### Computed electron affinity and minimum direct gap, films that contain arsenic

Calculations with HISS in the unnamed code gave the electron affinity and minimum direct gap shown below for 6 films that contain arsenic. Structures: relaxed in advance with PBEsol, not with the method used for these values.

<table>
<tr><th>crystal</th><th>crystal structure</th><th>film</th><th>electron affinity (eV)</th><th>minimum direct gap (eV)</th></tr>
<tr><td>Be5Sn5Sb6As4(110)</td><td>–</td><td>11 Å, As at the surface</td><td>4.6</td><td>0.9</td></tr>
<tr><td>Sr2ZnAsP(100)</td><td>Cmc2_1</td><td>6.3 Å</td><td>3.1</td><td>0.9</td></tr>
<tr><td>Rh4SbAs3Te4(001)</td><td>–</td><td>12 Å, Sb at the surface</td><td>4.5</td><td>0.8</td></tr>
<tr><td>RhAsTe(001)</td><td>–</td><td>12 Å, As at the surface</td><td>4.6</td><td>0.8</td></tr>
<tr><td>Rh4As3PTe4(001)</td><td>–</td><td>12 Å, P at the surface</td><td>4.6</td><td>0.8</td></tr>
<tr><td>Rh4BiAs3Te4(001)</td><td>–</td><td>12 Å, Bi at the surface</td><td>4.3</td><td>0.7</td></tr>
</table>

For these crystals, the minimum direct gap is not a useful indicator of the electron affinity.